A look at point defects in crystals that contain indium through their change in volume per atom, maximum gap near the Fermi level and distance to the site's neighbours

The table below lists the change in volume per atom, maximum gap near the Fermi level and distance to the site's neighbours of 8 point defects in crystals that contain indium, all calculated with PBEsol in the unnamed plane-wave code.

```
crystal     crystal structure                                                              defect  change in volume (%)  max. gap near the Fermi level (eV)  mean distance to neighbours (Å)
Sc5InN6                  C2/m                                           C-doped, cell of 24 atoms                  0.90                                0.36                             2.27
AlInAsP                   R3m  Si-doped, +3% biaxial strain in the (0001) plane, cell of 28 atoms                  0.37                                0.77                             2.53
Sc2Al2InN5                R3m                                          Zn-doped, cell of 40 atoms                 -1.13                                0.82                             2.26
InP               zinc blende                                          Ti-doped, cell of 32 atoms                 -0.76                                0.95                             2.42
AlGaIn2P4                  Cm                                                             6.25% C                 -3.42                                1.03                             2.08
AlIn3P4                 P-43m                                          Si-doped, cell of 32 atoms                 -0.11                                1.07                             2.30
In2Si2O7                Fd-3m                                          Sb-doped, cell of 44 atoms                  4.19                                1.56                             1.98
In2Ge2O7                 C2/m                                          Si-doped, cell of 33 atoms                 -1.89                                2.17                             1.64
```

Of all the crystals in the table, Si-doped In2Ge2O7 has the largest maximum gap near the Fermi level, at 2.17 eV, and C-doped Sc5InN6 has the smallest, at 0.36 eV. Crystals with a larger maximum gap near the Fermi level tend to have a smaller distance to the site's neighbours. One exception is Ti-doped InP. Its maximum gap near the Fermi level of 0.95 eV is larger than the 0.36 eV of C-doped Sc5InN6, but its distance to the site's neighbours, at 2.42 Å, is larger than that of C-doped Sc5InN6, at 2.27 Å. Another case of this kind involves Si-doped AlIn3P4 and Zn-doped Sc2Al2InN5. With a larger maximum gap near the Fermi level of 1.07 eV against 0.82 eV for Zn-doped Sc2Al2InN5, Si-doped AlIn3P4 might be expected to follow the tendency, yet its distance to the site's neighbours of 2.30 Å is larger than the 2.26 Å found for Zn-doped Sc2Al2InN5.